## Crystals that contain silver: band gap on the k-point mesh and maximum atomic spin moment

Using VASP 6.6.1 and r2SCAN, I worked out the band gap on the k-point mesh and maximum atomic spin moment of 17 crystals that contain silver. The results are gathered in the table. The structures themselves come from an earlier relaxation with PBE+U. Zero stands for any gap under 0.1 eV. Unlike the other values, the mean atomic mass comes straight from the chemical formula.

\begin{tabular}{lrrr}
\hline
crystal & gap on the k-point mesh (eV) & max. spin moment of an atom (μB) & mean atomic mass (u) \\
\hline
MnAg2O3 (Cmc2\_1) & 0.00 & 3.00 & 53 \\
NaVAg2F6 (P2\_1/c) & 1.00 & 1.86 & 40 \\
MnCoAgF6 (P321) & 0.11 & 3.96 & 37 \\
CoAg2P2O7 (C2/c) & 1.76 & 2.71 & 37 \\
LiNiAgF4 (P4\_122) & 2.35 & 1.75 & 36 \\
Cr3Ag2SbO8 (R-3m) & 0.90 & 2.95 & 44 \\
CrAg4SnO6 (P6\_322) & 0.00 & 2.83 & 58 \\
TiNiAgO4 (Imma) & 0.00 & 1.41 & 40 \\
Ni3AgO4 (Fm-3m) & 0.00 & 0.51 & 43 \\
VNi3Ag2O8 (Cc) & 0.00 & 1.63 & 41 \\
MnAg6O5 (Cmcm) & 0.18 & 3.64 & 65 \\
CsFe2Ag2F7 (I4/mmm) & 0.00 & 3.68 & 49 \\
V2CuAgO6 (Cmcm) & 0.00 & 0.52 & 37 \\
VAgHgF6 (P-31c) & 0.35 & 1.84 & 53 \\
VAg3O4 (C2/c) & 1.28 & 0.00 & 55 \\
NbMnAgO4 (P4\_122) & 1.90 & 4.48 & 46 \\
TiCoAgO4 (Pnma) & 0.62 & 3.01 & 40 \\
\hline
\end{tabular}

Here the band gap on the k-point mesh and the mean atomic mass appear to go their own ways.